## Progress table: densities of states near the Fermi level of crystals of space group Pmm2

I have now computed densities of states near the Fermi level for 13 crystals of space group Pmm2 with LDA, running FLEUR, and the results are collected in the following table. For the structures I used geometries previously relaxed with PBE. I list the mean atomic mass for reference. It comes from the chemical formula, not from the calculations.

| crystal | mean atomic mass (u) | DOS within 0.2 eV of the Fermi level (states/eV per atom) |
|---|---|---|
| Ni3Cu3Sn2 | 75.5 | 0.5 |
| AlAg6Pb | 110.2 | 0.3 |
| Al2Cu3Ag3 | 71.0 | 0.3 |
| Nb4CN3 | 53.2 | 0.4 |
| Ag2AuRu | 128.4 | 0.7 |
| Cu3Ag3Bi2 | 116.5 | 0.4 |
| FeCo3 | 58.2 | 1.4 |
| In2Cu3Ag3 | 93.0 | 0.3 |
| Ni3Cu2AgSn2 | 81.1 | 0.6 |
| NbWCN | 75.7 | 0.1 |
| ZrCu6W | 82.0 | 0.4 |
| CoAg2Au | 117.9 | 1.1 |
| NiPdPtRu3 | 110.6 | 1.5 |

Knowing the density of states near the Fermi level of a crystal here tells me little about its mean atomic mass. Among these results, NbWCN has the lowest density of states near the Fermi level (0.1 states/eV per atom) and NiPdPtRu3 the highest density of states near the Fermi level (1.5 states/eV per atom).